Results for crystals that contain actinium: mean nearest-neighbour distance, elastic constant C11 and density

Using the unnamed code with r2SCAN, I obtained the mean nearest-neighbour distance, elastic constant C11 and density of 6 crystals that contain actinium, listed in the table below.

| crystal | mean nearest-neighbour distance (Å) | C11 (GPa) | density (g/cm³) |
|---|---|---|---|
| AcLa7 (Fm-3m) | 3.769 | 31.8 | 6.576 |
| AcN (wurtzite) | 2.543 | 110.1 | 8.020 |
| Ac2ZnSn (Heusler) | 3.479 | 61.4 | 8.175 |
| Ac2ZnGe (Heusler) | 3.376 | 73.1 | 8.301 |
| Ac2ZnPb (Heusler) | 3.510 | 58.5 | 9.062 |
| Ac2ZnHg (Heusler) | 3.443 | 71.0 | 9.514 |

AcN has the highest elastic constant C11 in the table, at 110.1 GPa, while the lowest elastic constant C11, 31.8 GPa, belongs to AcLa7. If I rank the crystals by their mean nearest-neighbour distance, the ranking by elastic constant C11 is exactly the opposite. The elastic constant C11 falls steadily as one element is replaced by the next heavier member of its group (Ac2ZnGe 73.1 GPa, Ac2ZnSn 61.4 GPa, Ac2ZnPb 58.5 GPa).